Maximum zone-centre phonon frequency without LO shift, volume per atom and minimum optical phonon frequency in a set of crystals that contain cobalt

The table below lists maximum zone-centre phonon frequency without LO shift, volume per atom and minimum optical phonon frequency for 7 crystals that contain cobalt, all calculated with PBE in GPAW 26.7.0.

| crystal | max. phonon at Γ, no LO shift (cm⁻¹) | volume per atom (Å³) | min. optical phonon at Γ (cm⁻¹) |
|---|---|---|---|
| CoAuAs2 (P-3m1) | 211.6 | 17.2 | 47 |
| Al2CoAg (Heusler) | 275.7 | 14.0 | 123 |
| CoCu2Ag (P4/mmm) | 234.6 | 13.3 | 89 |
| CoNiSi4 (P4/mmm) | 410.6 | 13.1 | 173 |
| ZnCo2Ge (Heusler) | 237.5 | 11.9 | 184 |
| ZnFeCo2 (P4/mmm) | 280.2 | 11.7 | 183 |
| FeCo3 (Cu3Au type) | 301.5 | 11.2 | 196 |

The largest volume per atom in the table belongs to CoAuAs2 at 17.2 Å³, and the smallest to FeCo3 at 11.2 Å³. In general, a larger volume per atom goes with a lower minimum optical phonon frequency in this table. Compare Al2CoAg with CoCu2Ag: Al2CoAg has the larger volume per atom, 14.0 Å³ against 13.3 Å³, while its minimum optical phonon frequency of 123 cm⁻¹ is higher than the 89 cm⁻¹ of CoCu2Ag. Between CoCu2Ag and CoNiSi4 there is little difference in volume per atom (13.3 Å³ vs. 13.1 Å³), but a clear one in minimum optical phonon frequency (89 cm⁻¹ vs. 173 cm⁻¹).